**Calculated formation energy and mean nearest-neighbour distance for crystals that contain aluminium**

Below you will find formation energy and mean nearest-neighbour distance of 10 crystals that contain aluminium. The numbers come from PET-MAD-S 1.6 calculations run in UPET 0.3.1.

```
crystal      structure  formation energy (eV/atom)  mean nearest-neighbour distance (Å)
Sc2AlIn3N6        Amm2                      −0.847                                 2.17
TiTaAlC            R3m                      −0.716                                 2.31
TiNbAlC          P-3m1                      −0.736                                 2.33
Al2GaInP4         P3m1                      −0.562                                 2.39
Al6InAs2P5        Imm2                      −0.645                                 2.40
Al2In3Sb2P3         Cm                      −0.350                                 2.49
AlCu3            Fm-3m                      −0.182                                 2.50
AlPtMo6           Pm-3                      −0.241                                 2.51
NbAl2Ir         P4/mmm                      −0.582                                 2.75
NaAlGe          P4/nmm                      −0.256                                 2.77
```

NaAlGe comes out on top for mean nearest-neighbour distance with 2.77 Å, while Sc2AlIn3N6 sits at the bottom with 2.17 Å. Sorting by formation energy mostly sorts by mean nearest-neighbour distance as well: crystals with a higher formation energy generally show a larger mean nearest-neighbour distance. Al2In3Sb2P3 and NbAl2Ir are a case where it does not hold. Al2In3Sb2P3 has −0.350 eV/atom for formation energy and NbAl2Ir has −0.582 eV/atom, yet the mean nearest-neighbour distance of Al2In3Sb2P3 is smaller, at 2.49 Å against 2.75 Å.